**Calculated entropy at 298 K, heat capacity at 300 K and refractive index at 193 nm of crystals that contain selenium**

This table collects 8 crystals that contain selenium together with their entropy at 298 K, heat capacity at 300 K and refractive index at 193 nm. The values come from calculations with PBEsol, run in VASP.

\begin{tabular}{lrrrr}
\hline
crystal & structure & entropy at 298 K (J/(K·mol of atoms)) & isobaric heat capacity at 300 K (J/(K·mol of atoms)) & refractive index at 193 nm \\
\hline
CuBSe2 & I-42d & 27 & 21.36 & 2.593 \\
MgSe & zinc blende & 33 & 23.03 & 2.404 \\
MgSe & rock salt & 33 & 24.12 & 2.371 \\
Mg3ZnSe4 & P-43m & 34 & 23.20 & 2.262 \\
AlGaCu2Se4 & I-4 & 35 & 23.40 & 2.233 \\
Cu2ZnSnSe4 & I-42m & 38 & 23.93 & 1.912 \\
SnSe & rock salt & 47 & 25.57 & 1.328 \\
PbSe & rock salt & 50 & 25.39 & 1.074 \\
\hline
\end{tabular}

Of all the crystals in the table, CuBSe2 has the highest refractive index at 193 nm, 2.593, and PbSe has the lowest, 1.074. There is a tendency here: a higher refractive index at 193 nm usually goes along with a lower entropy at 298 K. On average, the refractive index at 193 nm is 2.346 for the 3 crystals that contain magnesium and 1.828 for the remaining ones.